This table reports the basal-plane Drude plasma energy and volume per atom of 13 crystals that contain carbon, calculated with r2SCAN using the unnamed plane-wave code.

| crystal | structure | basal-plane Drude plasma energy (eV) | volume per atom (Å³) |
|---|---|---|---|
| Zr2Ta2CN | P3m1 | 3.1 | 14.986 |
| HfMoC | P3m1 | 1.9 | 14.084 |
| TaWSiC | P3m1 | 4.0 | 13.127 |
| ZrVC2 | P-6m2 | 2.6 | 13.005 |
| Li2YB2C | I4/mmm | 4.4 | 12.905 |
| TiWC2 | P-4m2 | 5.3 | 12.905 |
| NbAlC | R3m | 4.0 | 12.611 |
| Zr2TaC3 | P-3m1 | 5.2 | 12.338 |
| Zr2TaC2N | P3m1 | 5.3 | 12.121 |
| RuMoSiC | P3m1 | 5.1 | 12.076 |
| Nb2MoCN2 | P-6m2 | 3.2 | 10.786 |
| TaVC2 | R-3m | 5.6 | 10.076 |
| Ti2MoCN2 | I4mm | 7.5 | 9.887 |

Among these crystals, Zr2Ta2CN has the largest volume per atom, 14.986 Å³, and Ti2MoCN2 the smallest volume per atom, 9.887 Å³. In most cases, a higher basal-plane Drude plasma energy goes together with a smaller volume per atom. An exception is TiWC2: its basal-plane Drude plasma energy (5.3 eV) is higher than that of Nb2MoCN2 (3.2 eV), yet its volume per atom, 12.905 Å³, is larger than that of Nb2MoCN2 (10.786 Å³).